PBEsol calculations in VASP supplied the distance to the site's neighbours and substitution energy of the 11 iodine-doped crystals that contain sulfur in the following table.

| crystal | crystal structure | defect | mean distance to neighbours (Å) | substitution energy (eV) |
|---|---|---|---|---|
| ZnGeCS | I2_12_12_1 | I-doped, cell of 32 atoms | 2.700 | 2.16 |
| MgCo2S4 | spinel | I-doped, cell of 28 atoms | 2.724 | 1.26 |
| Al2SeS | – | I-doped, sheet, cell of 36 atoms | 2.758 | 1.51 |
| KCu4S3 | P4/mmm | I-doped, cell of 32 atoms | 2.833 | 0.14 |
| MgZn5Te3S3 | P3m1 | I-doped, cell of 36 atoms | 2.856 | 1.30 |
| MgCdS2 | P4/mmm | I-doped, cell of 32 atoms | 2.896 | 1.29 |
| ZnCdSeS | P3m1 | I-doped, cell of 36 atoms | 2.899 | 1.11 |
| Zn3HgTe2S2 | P3m1 | I-doped, cell of 48 atoms | 2.924 | 0.35 |
| Mg4TeS3 | P3m1 | I-doped, cell of 32 atoms | 2.998 | 0.73 |
| Cd5HgTe3S3 | P3m1 | I-doped, cell of 36 atoms | 3.021 | −0.03 |
| In4SeS3 | Pm | I-doped, cell of 32 atoms | 3.027 | 0.74 |

- I-doped ZnGeCS shows the highest substitution energy in the table (2.16 eV), I-doped Cd5HgTe3S3 the lowest (−0.03 eV).
- On the whole, the substitution energy is lower where the distance to the site's neighbours is larger.
- An exception is I-doped ZnCdSeS: its distance to the site's neighbours is larger than that of I-doped KCu4S3 (2.899 Å against 2.833 Å), yet its substitution energy is higher (1.11 eV against 0.14 eV).
- Dividing the table by whether the crystals contain tellurium gives a mean substitution energy of 0.59 eV for the 4 that do and 1.17 eV for those that do not.

Defect energies are for neutral defects, with atoms exchanged with the pure elements.